## Films with (10-10) faces: work function and density of states near the Fermi level

Listed below are 11 films with (10-10) faces together with their work function and density of states near the Fermi level. All values were calculated with PBEsol using VASP.

\begin{tabular}{lrrrr}
\hline
crystal & crystal structure & film & work function (eV) & DOS within 0.2 eV of the Fermi level (states/eV per atom) \\
\hline
InNi(10-10) & – & 8 Å, In at the surface & 4.2 & 0.67 \\
ZrN(10-10) & – & 11 Å, N at the surface & 4.0 & 0.41 \\
Cu(10-10) & hcp & 10.9 Å & 4.8 & 0.36 \\
La(10-10) & hcp & 9.5 Å & 3.1 & 1.87 \\
NiTe2(10-10) & CdI2 type & 16.6 Å & 4.8 & 0.54 \\
La2CdPd4Pb(10-10) & P-3m1 & 8.1 Å & 3.5 & 0.67 \\
PtPb(10-10) & NiAs type & 11.2 Å & 4.1 & 0.48 \\
Cu2AuSn(10-10) & – & 7 Å, Au at the surface & 4.9 & 0.45 \\
Ag2F(10-10) & CdI2 type & 7.6 Å & 4.9 & 0.16 \\
ZrHf2C3(10-10) & P-3m1 & 8.5 Å & 3.9 & 0.63 \\
ZrRuAs(10-10) & P-62m & 5.7 Å & 3.8 & 0.74 \\
\hline
\end{tabular}

When the crystals are compared by work function, those with the larger values are mostly found to have a lower density of states near the Fermi level. An exception is found for NiTe2(10-10) and ZrN(10-10): the work function of NiTe2(10-10) is larger (4.8 eV against 4.0 eV), yet its density of states near the Fermi level is higher (0.54 states/eV per atom against 0.41 states/eV per atom). Another exception is given by Cu2AuSn(10-10) and Cu(10-10). The larger work function is found for Cu2AuSn(10-10) (4.9 eV against 4.8 eV), but its density of states near the Fermi level of 0.45 states/eV per atom is higher than the 0.36 states/eV per atom of Cu(10-10).